### Table of lattice parameter c and Young's modulus for crystals of space group P6_222

We calculated the lattice parameter c and Young's modulus of 6 crystals of space group P6_222 with PET-MAD-S 1.6 in UPET. The table reports the results.

| crystal | c (Å) | Young's modulus (GPa) |
|---|---|---|
| NbSi2 | 6.5786 | 337.76 |
| MoSi2 | 6.5752 | 321.14 |
| NbGe2 | 6.7738 | 271.29 |
| TaGe2 | 6.7391 | 270.34 |
| MoPb2 | 7.5835 | 123.57 |
| NbPb2 | 7.6809 | 122.15 |

The Young's modulus ranges from 122.15 GPa for NbPb2 to 337.76 GPa for NbSi2. On the whole, the crystals with the higher Young's modulus are those with the smaller lattice parameter c. NbSi2 and MoSi2 form an exception. The Young's modulus of NbSi2 (337.76 GPa) is higher than that of MoSi2 (321.14 GPa). Even so, the lattice parameter c of NbSi2 (6.5786 Å) is larger than that of MoSi2 (6.5752 Å).